**Table of change in volume per atom, distance to the site's neighbours and density of states near the Fermi level for point defects in crystals that contain silicon**

We calculated the change in volume per atom, distance to the site's neighbours and density of states near the Fermi level of 11 point defects in crystals that contain silicon. The method was PBE, and the program was SIESTA 5.4.2.

```
crystal     crystal structure                                              defect  change in volume (%)  mean distance to neighbours (Å)  DOS within 0.4 eV of the Fermi level (states/eV per atom)
SiGe2Sn                    Pm                                            8.33% As                   0.9                           2.6166                                                      0.137
BaMg4Si3               P4/mmm                                            8.33% Ge                   0.4                           2.5221                                                      0.169
WSi2                   I4/mmm       25% Sn, +2% biaxial strain in the (001) plane                   7.5                           2.7570                                                      0.196
CoNi2Si6                P-3m1                                              25% Cu                   2.3                           2.4244                                                      0.251
HfTiSi2Ge2               F222                                              25% Sn                   5.8                           2.9396                                                      0.362
W2Si3C5                  P3m1                                               20% N                  -2.2                           2.0464                                                      0.414
WSiC2                    P3m1                                               25% P                  12.2                           2.2515                                                      0.445
LaZr3Si4                   Pm  8.33% Nb, −0.75% biaxial strain in the (001) plane                  -0.6                           2.7722                                                      0.449
NiSi2                fluorite                                              25% Bi                  24.0                           2.7109                                                      0.459
Ti3TaSi4                 Pmmm                                            8.33% Hf                   1.4                           2.8665                                                      0.602
TiCoSi                  P-62m                                            16.7% As                   1.0                           2.4758                                                      0.787
```

The density of states near the Fermi level does not follow the change in volume per atom in any clear way here. The mean density of states near the Fermi level is 0.584 states/eV per atom for the 3 crystals that contain titanium, and 0.315 states/eV per atom for the rest. Of all crystals here, TiCoSi with 16.7% As has the highest density of states near the Fermi level. Its value is 0.787 states/eV per atom. The lowest density of states near the Fermi level belongs to SiGe2Sn with 8.33% As, with 0.137 states/eV per atom.